Electron affinity, ionisation energy and band gap for a set of single layers

The table lists 10 single layers with their electron affinity, ionisation energy and band gap. All values were calculated with HSE06@PBE in GPAW 26.7.0. The structures used here come from an earlier relaxation with rev-vdW-DF2.

```
crystal	electron affinity (eV)	ionisation energy (eV)	band gap (eV)
Si3H	3.45	5.0	1.510
CdH2O2	1.90	5.8	3.885
GeC	2.40	5.2	2.842
PbSeO3	1.95	6.8	4.867
As3H5O10	3.89	9.2	5.274
GePbO2	2.06	5.3	3.273
CaCl2	1.66	9.2	7.560
PbI2	3.55	6.8	3.255
PdSeO3	3.75	6.3	2.578
ZnCl2	2.84	8.9	6.053
```

The band gap ranges from 1.510 eV for Si3H to 7.560 eV for CaCl2. The table shows a trend. When the band gap is larger, the ionisation energy is mostly higher too. PbI2 and CdH2O2 are a counterexample. With 3.885 eV against 3.255 eV, CdH2O2 has the larger band gap. But its ionisation energy is lower: 5.8 eV, against 6.8 eV for PbI2.